Calculated band gap, electron affinity and ionisation energy for films with (11-20) faces that contain arsenic

For 7 films with (11-20) faces that contain arsenic, the band gap, electron affinity and ionisation energy were calculated with LDA, using VASP. The results are given in the following table.

```
crystal,crystal structure,film,band gap (eV),electron affinity (eV),ionisation energy (eV)
AlInAsP(11-20),R3m,4.1 Å,1.7,3.966,5.71
InAgAsI(11-20),R3m,4.3 Å,1.7,3.756,5.50
AlGa4As3P2(11-20),R3m,3.9 Å,1.6,3.971,5.58
Ga2AsP(11-20),R3m,3.9 Å,1.6,3.978,5.54
Al2Ga2In2As5N(11-20),–,"8 Å, N at the surface",0.9,4.402,5.27
BeSnAs2(11-20),R3m,3.9 Å,0.7,4.651,5.35
AlBAs2(11-20),R3m,5.5 Å,0.4,4.047,4.49
```

Of all entries, BeSnAs2(11-20) has the largest electron affinity (4.651 eV) and InAgAsI(11-20) the smallest (3.756 eV). A larger electron affinity mostly goes together with a smaller band gap in this table. Al2Ga2In2As5N(11-20) and AlBAs2(11-20) do not follow the tendency. The electron affinity is 4.402 eV for Al2Ga2In2As5N(11-20) and 4.047 eV for AlBAs2(11-20), so larger for Al2Ga2In2As5N(11-20), while the band gap of Al2Ga2In2As5N(11-20) (0.9 eV) is larger than that of AlBAs2(11-20) (0.4 eV).